The table below lists the change in volume per atom, distance to the site's neighbours and substitution energy of 20 point defects in crystals that contain zirconium, calculated with PBE in VASP 6.6.1.

\begin{tabular}{lrrrrr}
\hline
crystal & crystal structure & defect & change in volume (\%) & mean distance to neighbours (Å) & substitution energy (eV) \\
\hline
ZrTi2N3 & Immm & Bi-doped, cell of 30 atoms & 4.63 & 2.37 & 7.7 \\
Zr2HfN3 & P-3m1 & Sn-doped, cell of 24 atoms & 2.65 & 2.38 & 6.2 \\
ZrAs2 & Pnma & Bi-doped, cell of 24 atoms & 2.37 & 3.00 & 1.3 \\
ZrTiO4 & I-4m2 & Y-doped, cell of 30 atoms & 2.03 & 2.23 & 2.3 \\
ZrNi5 & F-43m & Y-doped, cell of 24 atoms & 1.69 & 2.87 & 0.7 \\
ZrSiC2 & P6\_3mc & Bi-doped, cell of 32 atoms & 1.25 & 2.27 & 4.4 \\
ZrMoN2 & P-6m2 & O-doped, cell of 36 atoms & 1.20 & 2.42 & -1.5 \\
Mg4ZrN4 & P-43m & Na-doped, cell of 36 atoms & 1.02 & 2.26 & 2.5 \\
ZrHf2TiO8 & Pm & N-doped, cell of 24 atoms & 0.91 & 2.13 & 5.6 \\
ZrHfCu2Si4 & P4mm & Ge-doped, cell of 32 atoms & 0.47 & 2.49 & 0.2 \\
ZrHfO4 & Cmmm & Sc-doped, cell of 24 atoms & 0.43 & 2.14 & 2.7 \\
ZrTiN2 & R-3m & O-doped, cell of 28 atoms & 0.25 & 2.31 & -1.7 \\
ZrTe & NiAs type & I-doped, cell of 36 atoms & 0.10 & 2.98 & 1.2 \\
ZrRuP & P-62m & Cu-doped, cell of 27 atoms & -0.15 & 2.78 & 0.8 \\
ZrSe & NiAs type & Hf-doped, cell of 36 atoms & -0.20 & 2.74 & 0.5 \\
ZrNbF6 & Fm-3m & Ta-doped, cell of 32 atoms & -0.89 & 2.05 & 3.7 \\
ZrHf & WC type & Mo-doped, cell of 36 atoms & -1.10 & 3.12 & 1.1 \\
Zr2Rh2BiSb & R3m & Se-doped, cell of 24 atoms & -1.17 & 2.72 & 0.3 \\
ZrTa4C5 & R-3m & Mn-doped, cell of 40 atoms & -1.27 & 2.24 & 3.4 \\
ZrHf3O8 & P-4m2 & V-doped, cell of 24 atoms & -2.61 & 1.98 & 4.4 \\
\hline
\end{tabular}

Compare the change in volume per atom and substitution energy columns: no clear pattern links them. The 5 crystals that contain nitrogen have a mean change in volume per atom of 1.95 %, the others one of 0.12 %. The change in volume per atom ranges from -2.61 % for V-doped ZrHf3O8 up to 4.63 % for Bi-doped ZrTi2N3. Each defect is neutral, and any atom added or removed comes from or goes to the pure element.